Listed here are 10 crystals of three elements with their density, minimum direct gap, effective hole mass and minimum optical phonon frequency. These are calculated values, obtained with rVV10 in the unnamed plane-wave code, not measurements.

```
crystal,density (g/cm³),minimum direct gap (eV),hole mass (mₑ),min. optical phonon at Γ (cm⁻¹)
H3C3S (P2_1/c),1.677,1.35,0.903,18
H9C14I (Pnma),1.905,2.45,2.939,19
C4S3Cl4 (P-1),2.126,1.57,3.366,42
B6SbN5 (R32),3.013,0.90,0.334,-218
SrSnBr4 (P4/nmm),4.577,2.63,1.038,-38
Zn2Al2Se5 (P-3m1),4.580,0.53,0.597,-85
SrSnO2 (P4mm),5.573,1.50,0.699,138
SrSnO2 (Cmc2_1),5.638,0.98,0.456,-119
BaSnO2 (Cmc2_1),6.066,1.36,0.594,-116
Lu2Ge2O5 (P-3m1),7.302,0.91,2.010,-175
```

The minimum direct gap ranges from 0.53 eV for Zn2Al2Se5 to 2.63 eV for SrSnBr4. The minimum optical phonon frequency and the minimum direct gap tend to go together here. Where the minimum optical phonon frequency is higher, the minimum direct gap is mostly larger as well.

One exception is SrSnO2 (P4mm). Its minimum optical phonon frequency is higher than that of SrSnBr4 (138 cm⁻¹ against −38 cm⁻¹), yet its minimum direct gap is smaller (1.50 eV against 2.63 eV). Comparing Zn2Al2Se5 with SrSnO2 (Cmc2_1) gives one more exception: Zn2Al2Se5 has a higher minimum optical phonon frequency, −85 cm⁻¹ against −119 cm⁻¹, yet a smaller minimum direct gap, 0.53 eV against 0.98 eV.

The frequencies in this table follow the common convention that imaginary values are printed with a minus sign. Whenever one appears, the structure it belongs to is not stable in this form.